Table of ionisation energy, electron affinity and band gap, films with (001) faces

Scope: 6 films with (001) faces. Quantities: ionisation energy, electron affinity and band gap. All were calculated with PBE+D3 in CP2K 2026.2. Geometry relaxation was done with a different method, r2SCAN, before these calculations.

| crystal | crystal structure | film | ionisation energy (eV) | electron affinity (eV) | band gap (eV) |
|---|---|---|---|---|---|
| CuAgCl2(001) | – | 11 Å, Cu at the surface | 5.106 | 4.890 | 0.217 |
| AgCl(001) | – | 11 Å, Ag at the surface | 5.596 | 4.480 | 1.116 |
| NaAgCl2(001) | – | 11 Å, Na at the surface | 4.816 | 3.016 | 1.800 |
| LiAgCl2(001) | – | 11 Å, Li at the surface | 5.451 | 3.402 | 2.049 |
| CsGaS2(001) | C2/c | 5.5 Å | 4.770 | 1.893 | 2.877 |
| SiGeO4(001) | P2_1 | 7.0 Å | 8.009 | 5.053 | 2.956 |

The electron affinity of SiGeO4(001) is the largest in the set (5.053 eV). The electron affinity of CsGaS2(001) is the smallest (1.893 eV). Crystals with a larger electron affinity mostly have a higher ionisation energy as well. Compare CuAgCl2(001) and AgCl(001). Electron affinity: 4.890 eV and 4.480 eV. Ionisation energy: 5.106 eV and 5.596 eV. So CuAgCl2(001) has the larger electron affinity but the lower ionisation energy.